The minimum direct gap and ionisation energy shown here for 17 films that contain scandium were not measured but calculated, with PBE as implemented in SIESTA. The atomic positions and cell shapes were taken from an earlier relaxation with PBEsol.

| crystal | crystal structure | film | minimum direct gap (eV) | ionisation energy (eV) |
|---|---|---|---|---|
| YSc4N5(100) | C2/m | 18.6 Å | 0.29 | 3.5 |
| ScP(11-20) | P6_3/mmc | 3.7 Å | 1.04 | 5.1 |
| YScAlN3(11-20) | P3m1 | 9.5 Å | 1.41 | 2.9 |
| CuScO2(11-20) | P6_3/mmc | 8.0 Å | 2.21 | 4.0 |
| Sc2AlN3(100) | Cmc2_1 | 16.0 Å | 0.96 | 2.3 |
| Y2ScInN4(010) | C2/m | 5.0 Å | 0.27 | 3.0 |
| Sc3InN4(11-20) | R-3m | 6.4 Å | 1.09 | 3.7 |
| ScGaN2(11-20) | P3m1 | 6.7 Å | 2.16 | 4.2 |
| ScAlInN3(11-20) | P3m1 | 7.8 Å | 0.37 | 3.8 |
| YSc2InN4(100) | I-4m2 | 6.9 Å | 0.90 | 3.4 |
| ScAlN2(11-20) | P3m1 | 6.7 Å | 2.40 | 4.2 |
| LaScO3(100) | Pnma | 5.8 Å | 3.78 | 5.2 |
| MgScGaO4(11-20) | R3m | 8.2 Å | 3.14 | 5.5 |
| La2ScAlO6(11-20) | R-3 | 8.3 Å | 3.71 | 5.7 |
| ScGaHgO4(11-20) | R3m | 8.3 Å | 1.73 | 5.7 |
| ScZnAlO4(11-20) | R3m | 4.8 Å | 3.04 | 5.7 |
| Sc2InN3(010) | Immm | 4.5 Å | 1.64 | 3.9 |

On the whole, the ionisation energy increased with the minimum direct gap, so that crystals with a larger minimum direct gap mostly had a higher ionisation energy. A comparison of YScAlN3(11-20) and ScAlInN3(11-20) gave a contrary result: YScAlN3(11-20) had a larger minimum direct gap (1.41 eV, against 0.37 eV for ScAlInN3(11-20)), but its ionisation energy was lower (2.9 eV, against 3.8 eV). The tendency was also broken by CuScO2(11-20), whose minimum direct gap of 2.21 eV was larger than the 1.04 eV of ScP(11-20), even though its ionisation energy was lower, at 4.0 eV compared with 5.1 eV for ScP(11-20). A mean ionisation energy of 3.5 eV was found for the 10 crystals that contain nitrogen, and one of 5.3 eV for the rest.